## Density, mean nearest-neighbour distance and formation energy computed for crystals that contain germanium

Calculations with PBEsol in GPAW give the density, mean nearest-neighbour distance and formation energy of the 9 crystals that contain germanium shown in the table. The mean atomic mass column is derived from the formula of each crystal, not calculated.

| crystal | structure | mean atomic mass (u) | density (g/cm³) | mean nearest-neighbour distance (Å) | formation energy (eV/atom) |
|---|---|---|---|---|---|
| SiGe | R-3m | 50 | 3.90 | 2.38 | 0.018 |
| Ge7Sn3Pb2 | Cm | 107 | 6.24 | 2.56 | 0.159 |
| ZrTiGe2 | Pmmn | 71 | 6.87 | 2.65 | -0.614 |
| Ca4GeBr4 | P-43m | 61 | 2.95 | 2.91 | -1.421 |
| GeO2 | I-42d | 35 | 3.60 | 1.77 | -1.628 |
| CsGeCl3 | P2_1/m | 62 | 3.17 | 2.56 | -1.400 |
| CaGeH2O4 | I-42d | 22 | 3.63 | 1.43 | -1.907 |
| Ti2GeC | P6_3/mmc | 45 | 5.75 | 2.26 | -0.900 |
| TaSi3Ge3C | Pmm2 | 62 | 6.60 | 2.22 | 0.245 |

As a rule, though not without exception, a crystal with a higher density also has a higher formation energy. Compare ZrTiGe2 and Ge7Sn3Pb2: the density is 6.87 g/cm³ for ZrTiGe2 and 6.24 g/cm³ for Ge7Sn3Pb2, so ZrTiGe2 has the higher density. Its formation energy, however, is lower: -0.614 eV/atom against 0.159 eV/atom. Another counterexample follows from the values for CaGeH2O4 and Ca4GeBr4. The density is 3.63 g/cm³ for CaGeH2O4 and 2.95 g/cm³ for Ca4GeBr4, and the formation energy is -1.907 eV/atom for CaGeH2O4 and -1.421 eV/atom for Ca4GeBr4, so CaGeH2O4 has the higher density but its formation energy is lower.